For 7 crystals that contain silver, we calculated the formation energy and density with SCAN, using VASP 6.6.1. The results are given below.

\begin{tabular}{lrr}
\hline
crystal & formation energy (eV/atom) & density (g/cm³) \\
\hline
In2Cu3Ag (P3m1) & 0.1977 & 8.97 \\
Ga2Cu3Ag (P3m1) & 0.0442 & 8.83 \\
MgAg3 (Cu3Au type) & -0.1593 & 8.46 \\
InAgSn (half-Heusler) & 0.0887 & 7.36 \\
Al2Cu3Ag (P3m1) & -0.0665 & 7.20 \\
Li2AgSb (Heusler) & -0.4280 & 5.92 \\
AlAgTe2 (I-42d) & -0.3879 & 5.35 \\
\hline
\end{tabular}

The formation energy spans from -0.4280 eV/atom for Li2AgSb to 0.1977 eV/atom for In2Cu3Ag. Where the formation energy is higher, the density is usually higher too. The trend does not hold for InAgSn and Ga2Cu3Ag. Although the formation energy of InAgSn is higher (0.0887 eV/atom compared with 0.0442 eV/atom), its density is lower, at 7.36 g/cm³ against 8.83 g/cm³. Going down the group (Al2Cu3Ag -0.0665 eV/atom, Ga2Cu3Ag 0.0442 eV/atom, In2Cu3Ag 0.1977 eV/atom), the formation energy increases at every step.